Listed below are 19 crystals that contain tin together with their shear modulus and transverse speed of sound, as obtained from calculations with PBEsol in the unnamed plane-wave code.

\begin{tabular}{lrr}
\hline
crystal & shear modulus (GPa) & transverse speed of sound (km/s) \\
\hline
TiSiGeSnO8 (Imm2) & 121.4 & 4.694 \\
AlFe2Sn (P-3m1) & 88.6 & 3.292 \\
RuSn2 (I4/mcm) & 69.3 & 2.668 \\
Ge2SnN4 (Cc) & 68.6 & 3.353 \\
Si3Ge2SnC2 (P3m1) & 61.7 & 3.669 \\
CaRu4Sn6 (I-42m) & 55.7 & 2.580 \\
Si7Ge4Sn (Cm) & 50.7 & 3.639 \\
FeSn (CsCl type) & 50.4 & 2.257 \\
Ca6SiSnN2 (Fm-3m) & 39.6 & 3.557 \\
ZnCdSn2As2P2 (P1) & 31.0 & 2.441 \\
SnPb3Se4 (Cmmm) & 30.1 & 1.954 \\
AuPdSnSb (P3m1) & 29.6 & 1.674 \\
Mg2SnTe3 (Immm) & 27.0 & 2.220 \\
Sn4TeSeS6 (R3m) & 23.0 & 2.172 \\
ZnSnTe2 (Cm) & 20.4 & 1.755 \\
CuSn4 (Ccce) & 17.6 & 1.517 \\
GeSn2TeSe3 (Cm) & 15.7 & 1.604 \\
AgSnBi (R-3m) & 14.7 & 1.308 \\
Cs2SnI6 (Fm-3m) & 5.4 & 1.043 \\
\hline
\end{tabular}

Ordering the crystals by transverse speed of sound shows that the shear modulus mostly follows. Those with a higher transverse speed of sound usually have a higher shear modulus. Against this tendency, Si7Ge4Sn has a higher transverse speed of sound than RuSn2 (3.639 km/s and 2.668 km/s) but a lower shear modulus (50.7 GPa and 69.3 GPa). Si3Ge2SnC2 and AlFe2Sn also depart from the tendency. The transverse speed of sound of Si3Ge2SnC2 is higher (3.669 km/s compared with 3.292 km/s), but its shear modulus is lower, at 61.7 GPa against 88.6 GPa for AlFe2Sn. The crystals TiSiGeSnO8 and Cs2SnI6 mark the two ends of the range in shear modulus, with 121.4 GPa and 5.4 GPa, respectively.